Take 14 films that contain oxygen. Their mean nearest-neighbour distance, electron affinity, ionisation energy and band gap, as listed below, were obtained from LDA calculations in CP2K.

```
crystal              crystal structure                     film  mean nearest-neighbour distance (Å)  electron affinity (eV)  ionisation energy (eV)  band gap (eV)
ScAl5O9(0001)                        –  13 Å, Sc at the surface                                 1.84                    1.00                     3.5            2.5
Mg2ZnGeO4(110)                       –   8 Å, Ge at the surface                                 2.08                    2.27                     4.3            2.0
Mg2ZnO3(001)                         –   9 Å, Mg at the surface                                 2.03                    3.24                     4.3            1.1
AlGaCu2O4(10-10)                 P-3m1                    5.0 Å                                 1.84                    4.31                     5.3            1.0
Mg2Zn5Cd3O10(11-20)                  –   8 Å, Mg at the surface                                 1.95                    4.71                     5.8            1.1
Si3Se2O4(100)                        –   8 Å, Se at the surface                                 1.74                    2.06                     5.9            3.8
SnSO(001)                        P2_13                    5.7 Å                                 2.14                    5.58                     6.0            0.4
ZnCdO2(11-20)                        –   8 Å, Cd at the surface                                 1.97                    5.36                     6.1            0.7
ZrTiO4(001)                       P2/c                   10.3 Å                                 1.92                    4.11                     6.3            2.2
Zn5Cd3Hg2O10(11-20)                  –   8 Å, Hg at the surface                                 1.95                    5.36                     6.4            1.0
NaNO2(010)                        Imm2                    5.4 Å                                 1.51                    4.09                     6.5            2.5
LaAlO3(100)                     I4/mcm                   10.8 Å                                 1.95                    3.06                     6.6            3.5
YPO4(110)                     I4_1/amd                   12.2 Å                                 1.66                    2.86                     7.7            4.8
SnO2(001)                         Pbcn                    5.2 Å                                 1.98                    6.76                     7.7            1.0
```

YPO4(110) has the largest band gap here, 4.8 eV. SnSO(001) has the smallest, 0.4 eV. Put the band gap next to the electron affinity. Where the band gap is larger, the electron affinity is mostly smaller.

Not every pair follows this. For YPO4(110), the band gap is 4.8 eV, above the 2.5 eV of ScAl5O9(0001). But the electron affinity of YPO4(110) is 2.86 eV, which is larger than the 1.00 eV of ScAl5O9(0001). 3 of the crystals contain cadmium. Their average band gap comes to 0.9 eV. The other crystals average 2.3 eV.